Calculated mean nearest-neighbour distance, phonon-limited hole mobility at 300 K and effective electron mass of 6 crystals that contain hafnium (r2SCAN, VASP). Mobilities combine HSE06 bands (VASP) with GGA electron–phonon couplings (Quantum ESPRESSO).

```
crystal,mean nearest-neighbour distance (Å),hole mobility at 300 K (cm²/(V s)),electron mass (mₑ)
HfPdGe,2.6374,133,0.66
HfPdSn,2.7358,115,0.53
HfGaAu,2.6902,79,0.42
HfAlAu,2.7010,40,0.38
HfIrSb,2.7250,199,0.22
HfRuTe,2.7086,119,0.17
```

The mean nearest-neighbour distance does not follow the phonon-limited hole mobility at 300 K in any clear way here. The phonon-limited hole mobility at 300 K is highest for HfIrSb (199 cm²/(V s)) and lowest for HfAlAu (40 cm²/(V s)).